# Lattice parameters a of crystals of space group P31m that contain arsenic

This table presents the lattice parameters a of 7 crystals of space group P31m that contain arsenic. The values were computed with LDA using VASP. The mean atomic mass is not a result of the calculations but follows directly from the chemical formula. Such calculations leave open whether every crystal listed can be made. Some exist only on paper.

| crystal | a (Å) | mean atomic mass (u) |
|---|---|---|
| Al3In3Sb2AsP3 | 7.151 | 69.7 |
| B6AsP2N3 | 5.009 | 20.3 |
| B6As2PN3 | 5.070 | 24.0 |
| Al3In3SbAs2P3 | 7.070 | 65.8 |
| Ga6AsP2N3 | 6.052 | 49.8 |
| AlGa3In2As6 | 7.025 | 76.3 |
| Al6AsP2N3 | 5.990 | 28.4 |

The lattice parameter a ranges from 5.009 Å for B6AsP2N3 to 7.151 Å for Al3In3Sb2AsP3. A larger lattice parameter a is usually accompanied by a higher mean atomic mass in this table. Not every pair follows the trend. Al3In3Sb2AsP3, whose lattice parameter a is larger than that of AlGa3In2As6 (7.151 Å versus 7.025 Å), has a mean atomic mass of 69.7 u, which is lower than the 76.3 u found for AlGa3In2As6. The 3 crystals that contain indium have a mean lattice parameter a of 7.082 Å, compared with 5.530 Å for the others.